Calculated values of the maximum atomic spin moment and maximum gap near the Fermi level are reported here for 8 point defects in crystals that contain oxygen. All calculations were carried out in VASP at the r2SCAN level. Relaxation of the crystal structures was carried out earlier with PBEsol.

```
crystal    crystal structure                      defect  max. spin moment of an atom (μB)  max. gap near the Fermi level (eV)
YTaO4                   P2/c  As-doped, cell of 24 atoms                             0.327                                 1.1
GeSnO4                  Cmmm   P-doped, cell of 24 atoms                             0.430                                 0.4
ZrO2                P4_2/nmc  Gd-doped, cell of 24 atoms                             6.669                                 4.4
SnSiO4                C222_1                    12.5% Cl                             0.420                                 1.4
GeSn3O8                   P2  Ga-doped, cell of 24 atoms                             0.184                                 2.0
Sc2O3                  P-3m1                     16.7% N                             0.555                                 2.8
ZrHfSi2O8                I-4  Cl-doped, cell of 24 atoms                             0.612                                 4.3
ZrHfO4                P2_1/m                     12.5% N                             0.481                                 2.3
```

The smallest maximum gap near the Fermi level was calculated for P-doped GeSnO4 and the largest for Gd-doped ZrO2, with values of 0.4 eV and 4.4 eV respectively. Crystals with a larger maximum atomic spin moment tend to have a larger maximum gap near the Fermi level as well.

Against the trend, a larger maximum atomic spin moment is found for P-doped GeSnO4 than for Ga-doped GeSn3O8 (0.430 μB and 0.184 μB), whereas the maximum gap near the Fermi level of P-doped GeSnO4 is smaller: 0.4 eV, compared with 2.0 eV. Among the crystals, 3 contain zirconium. Their mean maximum gap near the Fermi level is 3.7 eV, against 1.5 eV for the remainder.